### Crystals of space group P3m1: bulk modulus, elastic constant C13 and shear modulus

The following table gives bulk modulus, elastic constant C13 and shear modulus for 14 crystals of space group P3m1. Each value is a calculated one. The method is MACE-MPA-0, and the program is MACE 0.3.16.

| crystal | bulk modulus (GPa) | C13 (GPa) | shear modulus (GPa) |
|---|---|---|---|
| Zr2Nb4C3N3 | 297.35 | 192.9 | 147.6 |
| ZrTiNbN3 | 268.71 | 215.8 | 114.9 |
| TaNb4CrN6 | 321.46 | 171.3 | 98.6 |
| TiCrC | 193.34 | 146.2 | 85.0 |
| Nb3W2Mo | 270.05 | 232.5 | 80.0 |
| VAlC2 | 156.81 | 81.3 | 56.9 |
| Al2CoPt | 149.91 | 111.7 | 50.5 |
| CoNiPdSi6 | 167.99 | 142.7 | 43.3 |
| AlCuAg | 93.82 | 63.1 | 34.0 |
| CoNiRuGe6 | 121.30 | 103.7 | 30.9 |
| GaIn2AsP2 | 62.88 | 37.8 | 27.1 |
| Mg4TeSe2S | 45.77 | 32.1 | 15.8 |
| Mg2HgSeS2 | 49.43 | 34.8 | 14.4 |
| GaInBiP | 40.66 | 32.3 | 10.8 |

The elastic constant C13 ranges from 32.1 GPa for Mg4TeSe2S to 232.5 GPa for Nb3W2Mo. The bulk modulus tends to follow the elastic constant C13. When the elastic constant C13 is higher, the bulk modulus is mostly higher. ZrTiNbN3 and TaNb4CrN6 break the pattern. The elastic constant C13 is 215.8 GPa for ZrTiNbN3 and 171.3 GPa for TaNb4CrN6. The bulk modulus is 268.71 GPa for ZrTiNbN3 and 321.46 GPa for TaNb4CrN6, so that of ZrTiNbN3 is lower. Among these crystals, 4 contain niobium. Their mean elastic constant C13 is 203.1 GPa. For the rest it is 78.6 GPa.